Band gap on the k-point mesh and net spin moment per atom of crystals that contain manganese

For 11 crystals that contain manganese, the band gap on the k-point mesh and net spin moment per atom given below were calculated with r2SCAN using VASP. The crystal structures were relaxed beforehand with PBE+U. Zero stands for any gap under 0.1 eV. The calculations do not establish whether all of these crystals can be made, and some of them exist only on paper.

| crystal | structure | gap on the k-point mesh (eV) | net moment per atom (μB) |
|---|---|---|---|
| K2MnSe2O6 | R-3m | 3.24 | 0.0 |
| MnCoSi2O6 | C2/c | 1.54 | 0.0 |
| Li2Mn3O6 | P-1 | 0.97 | 0.0 |
| ZrMnAgO4 | Imma | 0.94 | 0.0 |
| Ba3Sr2Mn5O15 | P-3m1 | 0.91 | 0.1 |
| K2Mn2ZnO6 | C222_1 | 0.15 | 0.5 |
| Sr2Lu2Mn4O11 | Cmmm | 0.00 | 0.8 |
| Mn5Co2BiO12 | C2/m | 0.00 | 1.2 |
| Na2Zr2MnF14 | C2/m | 0.00 | 0.2 |
| Ca4MnRuO8 | P4/mmm | 0.00 | 0.3 |
| Mn4ZnFeO8 | F-43m | 0.00 | 0.9 |

In most cases the net spin moment per atom is smaller where the band gap on the k-point mesh is larger. The tendency does not hold for K2Mn2ZnO6 and Na2Zr2MnF14: the band gap on the k-point mesh of K2Mn2ZnO6 is larger (0.15 eV against 0.00 eV), while its net spin moment per atom is larger (0.5 μB against 0.2 μB).